Listed below are 13 crystals that contain zirconium with their mean nearest-neighbour distance, minimum direct gap, density and effective hole mass. These are calculated values, obtained with PBEsol in VASP 6.6.1.

| crystal | mean nearest-neighbour distance (Å) | minimum direct gap (eV) | density (g/cm³) | hole mass (mₑ) |
|---|---|---|---|---|
| ZrNb2Si3O12 (P1) | 1.6925 | 0.8 | 3.2 | 2.91 |
| ZrSi2GeO8 (I-4m2) | 1.7023 | 1.6 | 4.7 | 1.99 |
| ZrSiO4 (I4_1/amd) | 1.7155 | 5.0 | 4.6 | 2.32 |
| CaZrAl2O6 (R32) | 1.9325 | 3.7 | 4.8 | 0.97 |
| Zr2HfTiO8 (I-4) | 1.9733 | 3.5 | 6.9 | 1.56 |
| ZrTiSn2O6 (R3m) | 2.0052 | 2.2 | 5.9 | 0.68 |
| ScZr2AuO6 (Pmm2) | 2.0116 | 1.8 | 6.2 | 1.76 |
| Zr2HfSnO8 (I-4) | 2.0352 | 3.8 | 7.5 | 1.50 |
| Zr2SnPbO6 (Pmm2) | 2.1169 | 1.7 | 7.0 | 0.55 |
| BaSc2ZrO6 (I-42m) | 2.1397 | 3.0 | 5.4 | 1.10 |
| BaCaZr2O6 (I-42m) | 2.1925 | 3.7 | 5.5 | 1.28 |
| ZrTiCo2Bi2 (P-4m2) | 2.6130 | 1.0 | 10.1 | 1.15 |
| Ba4ZrHf3S12 (P-1) | 2.6264 | 1.0 | 5.4 | 0.34 |

Across these crystals, the minimum direct gap and the mean nearest-neighbour distance vary without any clear relation to each other. The minimum direct gap is largest for ZrSiO4 and smallest for ZrNb2Si3O12, at 5.0 eV and 0.8 eV.